The table below lists the defect formation energy and maximum gap near the Fermi level of 7 sulfur vacancies, all calculated with PBE in VASP.

| crystal | crystal structure | defect | defect formation energy (eV) | max. gap near the Fermi level (eV) |
|---|---|---|---|---|
| AgBiS2 | R-3m | S vacancy, cell of 27 atoms | 1.402 | 0.60 |
| Ga2TeS2 | I4_1md | S vacancy, cell of 29 atoms | 2.113 | 1.43 |
| ZnHgS2 | Cm | S vacancy (site 4 of 6), cell of 35 atoms | 1.324 | 1.05 |
| MgZn3Hg2S6 | Cm | S vacancy (site 5 of 6), cell of 23 atoms | 1.518 | 1.23 |
| HfTeS | – | S vacancy, sheet, cell of 35 atoms | 3.882 | 0.21 |
| Bi3SbS6 | – | S vacancy (site 3 of 6), sheet, cell of 29 atoms | 1.131 | 0.97 |
| Ga2SeS | – | S vacancy, sheet, cell of 31 atoms | 2.681 | 1.03 |

The maximum gaps near the Fermi level and defect formation energies listed here do not follow each other in any evident way. Although their maximum gaps near the Fermi level are almost equal, at 1.05 eV and 1.03 eV, the S vacancy in ZnHgS2 and the S vacancy in Ga2SeS differ markedly in defect formation energy: 1.324 eV against 2.681 eV.

Each defect is neutral, and its energy is stated for atoms exchanged with the pure elements.